**A table of outward shift of the neighbours and gap between filled and empty levels for point defects in crystals that contain selenium**

Calculated values of outward shift of the neighbours and gap between filled and empty levels for 11 point defects in crystals that contain selenium are collected in the table. All calculations used r2SCAN and were run in VASP.

| crystal | crystal structure | defect | mean outward shift of neighbours (Å) | gap between filled and empty levels (eV) |
|---|---|---|---|---|
| ZnHgSe2 | R3m | Hg-on-Zn antisite, cell of 28 atoms | 0.18 | 0.1 |
| BiSb3Te2Se4 | – | Sb vacancy (site 1 of 3), sheet, cell of 19 atoms | 0.05 | 0.0 |
| SnPbSeS | Pmm2 | Pb-on-Sn antisite, cell of 32 atoms | 0.03 | 0.0 |
| Sr3Te2Se | P-6m2 | Se vacancy, cell of 23 atoms | 0.03 | 0.2 |
| Ge6Te5Se | Cm | Ge vacancy (site 2 of 6), cell of 35 atoms | 0.01 | 0.0 |
| CuBiSeO | P4/nmm | Cu vacancy, cell of 31 atoms | -0.02 | 0.0 |
| BiSbSe3 | – | Se vacancy (next to 3 Bi and 3 Sb), sheet, cell of 34 atoms | -0.06 | 0.9 |
| Cu3PSe4 | Pmn2_1 | P vacancy, cell of 31 atoms | -0.08 | 0.0 |
| Sb4Te3Se3 | C2/m | Se-on-Te antisite (6-fold site), cell of 30 atoms | -0.08 | 0.3 |
| Zn2CdSeS2 | I-4m2 | Cd vacancy, cell of 29 atoms | -0.12 | 0.0 |
| Cd5Te2SeS2 | R3m | Te vacancy (site 1 of 2), cell of 29 atoms | -0.41 | 0.7 |

Knowing the outward shift of the neighbours of a crystal in this set says little about its gap between filled and empty levels. A mean outward shift of the neighbours of -0.17 Å is found for the 3 crystals that contain sulfur, compared with 0.00 Å for all others.